**Computed maximum gap near the Fermi level and substitution energy of point defects in crystals that contain molybdenum**

We run r2SCAN+D3(BJ) calculations in VASP on 18 point defects in crystals that contain molybdenum and collect their maximum gap near the Fermi level and substitution energy in the table below.

```
crystal,crystal structure,defect,max. gap near the Fermi level (eV),substitution energy (eV)
MoSeS,P-6m2,"Ta-doped, cell of 24 atoms",0.678,-0.901
Mo2Te3Se,P3m1,"Bi-doped, cell of 24 atoms",0.371,1.945
WMoTeS3,P3m1,"Se-doped, cell of 24 atoms",0.605,0.496
Mo3TeSeS4,Cm,"P-doped, cell of 45 atoms",0.795,1.694
WMoTe2Se2,P3m1,"V-doped, cell of 24 atoms",0.296,-0.586
Mo2TeSe2S,P3m1,"Br-doped, cell of 24 atoms",0.223,1.106
WMoSeS3,Cm,"Re-doped, cell of 24 atoms",0.486,1.920
W3MoTe2Se6,Pmm2,"Sb-doped, cell of 24 atoms",0.634,1.373
MoS2,P6_3/mmc,"Nb-doped, cell of 24 atoms",0.486,-0.628
W3MoSe8,P-6m2,"Te-doped, cell of 36 atoms",0.891,0.902
W2Mo2Se7S,Pm,"P-doped, cell of 24 atoms",0.636,1.333
WMo3S8,Pmm2,"Se-doped, cell of 24 atoms",0.968,0.471
W2Mo2Se3S5,P3m1,"Cl-doped, cell of 36 atoms",0.747,1.583
Mo2TeSeS2,P3m1,"Bi-doped, cell of 24 atoms",0.466,1.281
W3MoTe8,Pmm2,"Bi-doped, cell of 24 atoms",0.602,1.552
WMoTe2SeS,Cm,"Sn-doped, cell of 24 atoms",0.326,3.754
MoSe2,R3m,"As-doped, cell of 36 atoms",0.840,1.481
WMoS4,P-3m1,"P-doped, cell of 48 atoms",0.365,1.931
```

In this table, substitution energy and maximum gap near the Fermi level don't track each other in any clear way. The substitution energy runs from −0.901 eV for Ta-doped MoSeS up to 3.754 eV for Sn-doped WMoTe2SeS.